Calculated bulk modulus, elastic constant C11 and mean nearest-neighbour distance, crystals that contain oxygen

The following table holds bulk modulus, elastic constant C11 and mean nearest-neighbour distance of 9 crystals that contain oxygen, as computed with PBEsol+U in SIESTA.

```
crystal            structure  bulk modulus (GPa)  C11 (GPa)  mean nearest-neighbour distance (Å)
SnO                rock salt              106.65     143.61                               2.5328
ScIn2Cu3O6             P-3m1              132.64     183.79                               1.9206
GaIn2Cu3O6             P-3m1              134.23     174.07                               1.9188
Li2MoSnO6                R-3              135.20     245.54                               1.9428
GaInCu2O4              P-3m1              139.67     185.49                               1.9158
ZrGeO4                 I-4m2              171.17     297.67                               1.9526
SrTiO3      cubic perovskite              175.79     339.31                               2.1252
CaTiO3      cubic perovskite              179.57     356.01                               2.0978
NiO                     R-3m              225.73     368.72                               2.0861
```

For the elastic constant C11, NiO leads the table with 368.72 GPa, and SnO comes last with 143.61 GPa. We see a general tendency for a higher bulk modulus to go with a higher elastic constant C11.

Not every pair follows the pattern. For GaIn2Cu3O6 and ScIn2Cu3O6, the bulk moduli are 134.23 GPa and 132.64 GPa, so GaIn2Cu3O6 has the higher bulk modulus, yet the elastic constants C11 are 174.07 GPa and 183.79 GPa, and the elastic constant C11 of GaIn2Cu3O6 is the lower one. The 3 crystals that contain indium have a mean elastic constant C11 of 181.12 GPa. The others average 291.81 GPa.

Some of these crystals exist only on paper, and calculations like these do not show which of them can be made.